Calculated distance to the site's neighbours and change in volume per atom for point defects in crystals that contain arsenic

For 10 point defects in crystals that contain arsenic, distance to the site's neighbours and change in volume per atom were calculated with GFN1-xTB using tblite 0.8.0. The results are tabulated below.

| crystal | crystal structure | defect | mean distance to neighbours (Å) | change in volume (%) |
|---|---|---|---|---|
| Ga2AsP | P-4m2 | 12.5% Si, +1% biaxial strain in the (001) plane | 2.3328 | 0.446 |
| Ga6BiAs5 | Cm | Ge-doped, cell of 36 atoms | 2.4988 | 0.667 |
| GaAl3As4 | Cm | Mg-doped, cell of 32 atoms | 2.5082 | -0.070 |
| AlInAsP | R3m | Zn-doped, −1.5% biaxial strain in the (0001) plane, cell of 28 atoms | 2.5096 | 0.262 |
| Ga5In2As2P5 | R3m | 25% Se | 2.5527 | 1.648 |
| Al3As2P | Imm2 | Ge-doped, cell of 30 atoms | 2.5858 | 1.172 |
| Al3Ga4As7 | Cm | Te-doped, cell of 28 atoms | 2.6584 | 3.058 |
| Ga3AlAs4 | Cm | Cd-doped, cell of 32 atoms | 2.6846 | 1.958 |
| Ga2InAsP2 | I-4m2 | Te-doped, cell of 30 atoms | 2.6995 | 2.969 |
| Ga4As3P | Amm2 | Te-doped, −1.5% biaxial strain in the (001) plane, cell of 32 atoms | 2.7130 | 2.279 |

The change in volume per atom ranges from -0.070 % for Mg-doped GaAl3As4 to 3.058 % for Te-doped Al3Ga4As7. A larger distance to the site's neighbours generally goes with a larger change in volume per atom in this set. One exception is Mg-doped GaAl3As4 compared with Ga2AsP with 12.5% Si: its distance to the site's neighbours is larger (2.5082 Å against 2.3328 Å), but its change in volume per atom is smaller (-0.070 % against 0.446 %).